## Calculated effective electron mass and minimum direct gap of crystals that contain potassium

Here are 6 crystals that contain potassium with their effective electron mass and minimum direct gap. Every value was computed with rSCAN, and the runs were done in GPAW. Before these calculations, all structures had been relaxed with PBEsol.

| crystal | structure | electron mass (mₑ) | minimum direct gap (eV) |
|---|---|---|---|
| K5CuSe3 | P-62m | 0.29 | 0.921 |
| K5AgSe3 | P-62m | 0.29 | 1.478 |
| KSnP | P6_3mc | 0.34 | 1.365 |
| K2CuAsCl6 | Fm-3m | 0.35 | 1.835 |
| KPH2SO3 | Cm | 0.45 | 5.345 |
| KLiTa2O6 | R3 | 2.68 | 5.078 |

At the top of the range, the minimum direct gap of KPH2SO3 is largest, at 5.345 eV. At the bottom sits K5CuSe3, with 0.921 eV. Crystals with a larger minimum direct gap mostly have a larger effective electron mass as well, though the trend is not strict. An exception to this trend shows up with K5AgSe3 and KSnP. Although K5AgSe3 has the larger minimum direct gap of the two (1.478 eV against 1.365 eV), its effective electron mass is smaller, at 0.29 mₑ against 0.34 mₑ.